We calculated the surface energy, electron affinity, minimum direct gap and ionisation energy of 16 films with (10-11) faces with r2SCAN, using the unnamed plane-wave code, and collected the results in the table.

```
crystal          crystal structure    film  surface energy (J/m²)  electron affinity (eV)  minimum direct gap (eV)  ionisation energy (eV)
Ag6TeO6(10-11)                 R-3  10.0 Å                   0.48                   5.130                    0.532                    5.58
MgZn2N2(10-11)               P-3m1  12.8 Å                   1.14                   3.256                    0.604                    3.86
CaMg2Sb2(10-11)              P-3m1  17.7 Å                   0.83                   3.982                    1.300                    5.16
Ca2SF2(10-11)                P-3m1   9.0 Å                   1.31                   0.893                    1.478                    2.37
Sc2O3(10-11)                 P-3m1  10.3 Å                   2.06                   1.745                    1.849                    3.59
SrMg2As2(10-11)              P-3m1  13.5 Å                   0.56                   2.111                    2.053                    3.95
ZnGeO3(10-11)                  R-3  16.5 Å                   1.56                   4.892                    2.428                    7.32
CaSnO3(10-11)                  R-3  13.6 Å                   1.46                   2.524                    2.783                    5.25
ScInO3(10-11)                  R-3  13.2 Å                   1.80                   3.505                    2.981                    6.34
Hf2CN4(10-11)                P-3m1  11.3 Å                   1.04                   2.691                    3.208                    5.74
KSbO3(10-11)                   R-3   4.5 Å                   0.63                   2.748                    3.239                    5.93
MgGeO3(10-11)                  R-3  16.4 Å                   1.82                   2.938                    3.247                    6.18
TiZnO3(10-11)                  R-3  12.5 Å                   1.26                   3.695                    3.284                    6.95
Sc6TeO12(10-11)                R-3  11.8 Å                   1.56                   2.931                    3.542                    6.44
ZrGe2O6(10-11)               P-31m  12.4 Å                   1.26                   3.628                    3.822                    7.38
SrTa2O6(10-11)               P-31m  10.4 Å                   0.77                   2.579                    4.924                    7.43
```

The highest surface energy in the table belongs to Sc2O3(10-11) (2.06 J/m²), the lowest to Ag6TeO6(10-11) (0.48 J/m²). There is no clear tendency between minimum direct gap and surface energy among these crystals. A similar minimum direct gap does not mean a similar surface energy. Hf2CN4(10-11) and MgGeO3(10-11) have a minimum direct gap of 3.208 eV and 3.247 eV, but a surface energy of 1.04 J/m² and 1.82 J/m².